Calculated band gap and mean nearest-neighbour distance for crystals that contain sodium

This entry collects the band gap and mean nearest-neighbour distance of 13 crystals that contain sodium. All values come from PBE calculations run in Quantum ESPRESSO 7.5.

```
crystal            structure  band gap (eV)  mean nearest-neighbour distance (Å)
Na2ZrAlBO6               R3m           3.03                                 1.78
NaSc2AuO4               C2/m           2.37                                 2.08
NaMn7O7F                P3m1           0.00                                 2.08
Na3CuO2                 R-3c           1.70                                 2.10
NaAlO2                 Fd-3m           1.41                                 2.13
NaTaO3      cubic perovskite           2.32                                 2.15
Rb2NaCrF6              Fm-3m           2.21                                 2.20
Na2LiF3                P-3m1           6.56                                 2.23
RbNa3H4                Pm-3m           2.55                                 2.63
NaLi3Cl4               Pm-3m           5.74                                 2.66
NaLiNbSe2               P3m1           0.00                                 2.69
NaBiSe2                Fd-3m           1.39                                 3.00
K5NaSe3                P-62m           1.16                                 3.10
```

The largest mean nearest-neighbour distance in the set belongs to K5NaSe3 (3.10 Å), and the smallest belongs to Na2ZrAlBO6 (1.78 Å). Within this table there is no discernible connection between the mean nearest-neighbour distance and the band gap. The crystals NaLi3Cl4 and NaLiNbSe2 have nearly the same mean nearest-neighbour distance, 2.66 Å and 2.69 Å, but their band gap differs clearly, at 5.74 eV and 0.00 eV.